**Results for crystals that contain titanium: shear modulus and maximum zone-centre phonon frequency without LO shift**

Each of the 20 crystals that contain titanium below was calculated with GFN1-xTB in tblite 0.8.0, and the table gives the resulting shear modulus and maximum zone-centre phonon frequency without LO shift.

\begin{tabular}{lrrr}
\hline
crystal & structure & shear modulus (GPa) & max. phonon at Γ, no LO shift (cm⁻¹) \\
\hline
TiSi5N8 & R-3m & 161.70 & 775.73 \\
HfTi6C7 & R-3m & 138.43 & 641.93 \\
TiIr7 & Fm-3m & 133.43 & 172.25 \\
Ti3VC2N2 & Cm & 122.10 & 614.46 \\
HfTi3C2N2 & Pmmm & 121.98 & 608.86 \\
HfTi5C3N3 & Pm & 118.98 & 615.88 \\
HfTi5CN5 & P3m1 & 112.12 & 580.18 \\
ScTi3C4 & Cmmm & 110.89 & 596.44 \\
Ti6CN5 & P2/m & 108.58 & 541.24 \\
Hf2Ti5N7 & Immm & 105.67 & 505.35 \\
TiRh7 & Fm-3m & 104.08 & 226.56 \\
TiIn3N4 & Pm-3m & 103.04 & 426.46 \\
TiSi3C4 & Amm2 & 95.91 & 734.18 \\
TiSi3C4 & R3m & 92.59 & 790.80 \\
TiSi5N8 & I-4 & 80.74 & 795.56 \\
TiGe3C4 & P3m1 & 77.99 & 738.65 \\
TiRu3O8 & C2/m & 59.51 & 532.54 \\
TiC & P6\_3/mmc & 40.02 & 557.68 \\
Ti3SeS2 & P-6m2 & 39.41 & 275.81 \\
LiTi2Se4 & spinel & 23.42 & 386.61 \\
\hline
\end{tabular}

Knowing the maximum zone-centre phonon frequency without LO shift of a crystal in this set says little about its shear modulus.